# Distance to the site's neighbours, substitution energy and change in volume per atom in a set of bismuth-doped crystals that contain sulfur

We list 20 bismuth-doped crystals that contain sulfur in the table below. Each row shows the distance to the site's neighbours, substitution energy and change in volume per atom of one crystal. These values were computed with r2SCAN+D3(BJ) in VASP 6.6.1.

<table>
<tr><th>crystal</th><th>crystal structure</th><th>defect</th><th>mean distance to neighbours (Å)</th><th>substitution energy (eV)</th><th>change in volume (%)</th></tr>
<tr><td>WMo3S8</td><td>Imm2</td><td>Bi-doped, cell of 24 atoms</td><td>2.61</td><td>6.706</td><td>5.493</td></tr>
<tr><td>WMo3Se2S6</td><td>Cm</td><td>Bi-doped, cell of 24 atoms</td><td>2.65</td><td>6.447</td><td>5.396</td></tr>
<tr><td>WMoSeS3</td><td>P3m1</td><td>Bi-doped, cell of 24 atoms</td><td>2.63</td><td>5.994</td><td>5.470</td></tr>
<tr><td>NbMo3S8</td><td>Pmm2</td><td>Bi-doped, cell of 24 atoms</td><td>2.63</td><td>5.848</td><td>5.562</td></tr>
<tr><td>TaWS4</td><td>P-6m2</td><td>Bi-doped, cell of 24 atoms</td><td>2.66</td><td>5.585</td><td>4.205</td></tr>
<tr><td>ZrHfS4</td><td>P2/m</td><td>Bi-doped, cell of 24 atoms</td><td>2.76</td><td>5.584</td><td>1.143</td></tr>
<tr><td>Zr2HfS6</td><td>P-3m1</td><td>Bi-doped, cell of 36 atoms</td><td>2.68</td><td>5.530</td><td>1.617</td></tr>
<tr><td>TiS2</td><td>CdI2 type</td><td>Bi-doped, cell of 27 atoms</td><td>2.65</td><td>5.017</td><td>3.580</td></tr>
<tr><td>W4SeS7</td><td>P3m1</td><td>Bi-doped, cell of 36 atoms</td><td>2.89</td><td>3.176</td><td>2.245</td></tr>
<tr><td>TaWSe2S2</td><td>P-6m2</td><td>Bi-doped, cell of 24 atoms</td><td>2.92</td><td>2.372</td><td>1.499</td></tr>
<tr><td>Mo2SeS3</td><td>P-3m1</td><td>Bi-doped, cell of 36 atoms</td><td>2.89</td><td>2.268</td><td>1.078</td></tr>
<tr><td>PtSnSe3S</td><td>P3m1</td><td>Bi-doped, cell of 24 atoms</td><td>2.94</td><td>1.861</td><td>0.180</td></tr>
<tr><td>TiS3</td><td>P2_1/m</td><td>Bi-doped, cell of 32 atoms</td><td>2.50</td><td>1.805</td><td>2.111</td></tr>
<tr><td>ZrSnSe2S2</td><td>P2/m</td><td>Bi-doped, cell of 24 atoms</td><td>3.07</td><td>1.625</td><td>0.862</td></tr>
<tr><td>SnS2</td><td>CdI2 type</td><td>Bi-doped, cell of 27 atoms</td><td>2.70</td><td>1.540</td><td>1.433</td></tr>
<tr><td>Sn4SeS7</td><td>Pm</td><td>Bi-doped, cell of 24 atoms</td><td>2.72</td><td>1.412</td><td>1.368</td></tr>
<tr><td>W2Mo2Te3S5</td><td>P3m1</td><td>Bi-doped, cell of 36 atoms</td><td>2.91</td><td>1.302</td><td>0.078</td></tr>
<tr><td>Mo2TeS3</td><td>P3m1</td><td>Bi-doped, cell of 24 atoms</td><td>2.89</td><td>1.301</td><td>0.157</td></tr>
<tr><td>GeSnSe3S</td><td>P3m1</td><td>Bi-doped, cell of 24 atoms</td><td>2.85</td><td>0.527</td><td>4.269</td></tr>
<tr><td>SnTeS</td><td>P3m1</td><td>Bi-doped, cell of 24 atoms</td><td>2.93</td><td>0.397</td><td>1.340</td></tr>
</table>

The table shows a tendency. The change in volume per atom mostly grows with the substitution energy. Compare Bi-doped ZrHfS4 with Bi-doped GeSnSe3S. The substitution energy is higher for Bi-doped ZrHfS4 (5.584 eV against 0.527 eV). The change in volume per atom is smaller for Bi-doped ZrHfS4 (1.143 % against 4.269 %). This runs against the tendency.

In substitution energy, Bi-doped TaWS4 and Bi-doped ZrHfS4 hardly differ (5.585 eV and 5.584 eV). In change in volume per atom they differ clearly (4.205 % and 1.143 %). Of the crystals in the table, 6 contain tin. For these, the substitution energy averages 1.227 eV. For the rest, it averages 4.210 eV. The substitution energy ranges from 0.397 eV for Bi-doped SnTeS to 6.706 eV for Bi-doped WMo3S8.

These defects are uncharged. Their energies refer to atoms exchanged with the pure elements.